Results for crystals that contain oxygen: elastic constant C13, minimum optical phonon frequency, shear modulus and longitudinal speed of sound

Here we turn to 12 crystals that contain oxygen. Their elastic constant C13, minimum optical phonon frequency, shear modulus and longitudinal speed of sound, as listed in the table, come from calculations with SevenNet-0 performed in SevenNet.

| crystal | structure | C13 (GPa) | min. optical phonon at Γ (cm⁻¹) | shear modulus (GPa) | longitudinal speed of sound (km/s) |
|---|---|---|---|---|---|
| Y2Si3P4O3 | P-42_1m | 59.7 | 67.3 | 28 | 6.0 |
| NaBiO2 | R-3m | 33.6 | 30.3 | 30 | 3.8 |
| Ca3BPO3 | P6_3/mmc | 27.9 | 74.5 | 36 | 6.4 |
| CaPt3PbO8 | R3m | 83.8 | 75.0 | 38 | 4.4 |
| Sc2TiBiO6 | R3 | 96.0 | 66.3 | 46 | 5.8 |
| Ti2ZnNiO6 | R3 | 101.8 | 125.8 | 53 | 6.7 |
| Li16Sb2N8O | R-3 | 46.8 | 117.1 | 53 | 7.0 |
| Y2ScAlO6 | P-6m2 | 121.7 | 97.1 | 66 | 7.5 |
| YAlO3 | R3m | 140.4 | 184.7 | 68 | 7.6 |
| Sr2ZrTaO6 | P4/mmm | 84.1 | −27.4 | 71 | 6.3 |
| ScAlO3 | R3c | 106.5 | 227.4 | 94 | 8.8 |
| ZrHfCO | P4/mmm | 147.7 | 114.5 | 107 | 6.4 |

Where the longitudinal speed of sound is higher, the minimum optical phonon frequency is usually higher too. A comparison of Sr2ZrTaO6 with CaPt3PbO8 runs the other way. With 6.3 km/s against 4.4 km/s, the longitudinal speed of sound of Sr2ZrTaO6 is higher, while its minimum optical phonon frequency, −27.4 cm⁻¹ against 75.0 cm⁻¹, is lower. A further exception is provided by Y2ScAlO6 and Ti2ZnNiO6. Although Y2ScAlO6 has the higher longitudinal speed of sound (7.5 km/s against 6.7 km/s), its minimum optical phonon frequency is lower than that of Ti2ZnNiO6 (97.1 cm⁻¹ against 125.8 cm⁻¹). Of the crystals listed, ScAlO3 has the highest minimum optical phonon frequency, at 227.4 cm⁻¹, and Sr2ZrTaO6 the lowest, at −27.4 cm⁻¹. The 3 crystals that contain aluminium have a mean minimum optical phonon frequency of 169.7 cm⁻¹, compared with 71.5 cm⁻¹ for the rest. Consider Sr2ZrTaO6 and ZrHfCO. Their longitudinal speed of sound is practically the same, 6.3 km/s against 6.4 km/s, but their minimum optical phonon frequency is not, at −27.4 cm⁻¹ against 114.5 cm⁻¹.

Among the phonon frequencies tabulated here, those with a negative sign should be read as imaginary. An imaginary frequency signals that the structure cannot be stable in this form.